This entry collects the outward shift of the neighbours, density of states near the Fermi level and defect formation energy of 14 point defects in crystals that contain titanium. The values are results of LDA calculations performed with VASP 6.6.1.

```
crystal     crystal structure                                                                                      defect  mean outward shift of neighbours (Å)  DOS within 0.4 eV of the Fermi level (states/eV per atom)  defect formation energy (eV)
Ti4CN                    Cmmm                                                                 N vacancy, cell of 23 atoms                                  0.02                                                      0.722                           5.6
HfTiSi2                Pmc2_1                                                  Ti vacancy (site 1 of 2), cell of 31 atoms                                 -0.07                                                      0.421                           3.5
ZrHf2TiSi8                 Pm                                           Ti-on-Hf antisite (site 2 of 2), cell of 24 atoms                                 -0.04                                                      0.265                           0.1
TiTaAl6                  Cmmm  Ti-on-Al antisite (site 3 of 3), +1.5% biaxial strain in the (001) plane, cell of 32 atoms                                  0.00                                                      0.364                           0.4
TiNbAl6                  C2/m                           Nb-on-Al antisite (next to 8 Al, 3 Nb and 1 Ti), cell of 24 atoms                                  0.00                                                      0.375                           1.7
Ti2TaRu3               P4/mmm                                                         Ru-on-Ti antisite, cell of 24 atoms                                  0.07                                                      0.703                           2.7
TiMoN2                  P-6m2                                                                Mo vacancy, cell of 35 atoms                                  0.12                                                      0.444                           3.3
SrMg4Ti                 P-6m2                                          Ti-on-Mg antisite (next to 6 Mg), cell of 36 atoms                                 -0.05                                                      1.037                           1.6
HfTiN2                 P4/mmm                                         N vacancy (next to 4 Hf and 2 Ti), cell of 31 atoms                                  0.04                                                      0.404                           4.1
Ti4ZnSnN2               P-6m2                                                                 N vacancy, cell of 31 atoms                                  0.04                                                      0.622                           5.3
ZrTiN2                   R-3m                                                                Ti vacancy, cell of 27 atoms                                  0.11                                                      0.279                           3.8
Ti2CN                    R-3m                      Ti vacancy, +1.5% biaxial strain in the (0001) plane, cell of 27 atoms                                  0.08                                                      0.220                           6.5
TiVSi4                   P2/c                                                                Ti vacancy, cell of 23 atoms                                 -0.04                                                      0.345                           3.4
TiCu                   P4/nmm                       Cu vacancy, −1.5% biaxial strain in the (001) plane, cell of 31 atoms                                 -0.03                                                      0.599                           1.3
```

The density of states near the Fermi level and the outward shift of the neighbours do not appear to be related in any systematic way here. The highest density of states near the Fermi level in the table belongs to the Ti-on-Mg antisite in SrMg4Ti (1.037 states/eV per atom). The lowest is that of the Ti vacancy in Ti2CN (0.220 states/eV per atom). Defect energies are stated for neutral defects, with atoms exchanged with the pure elements.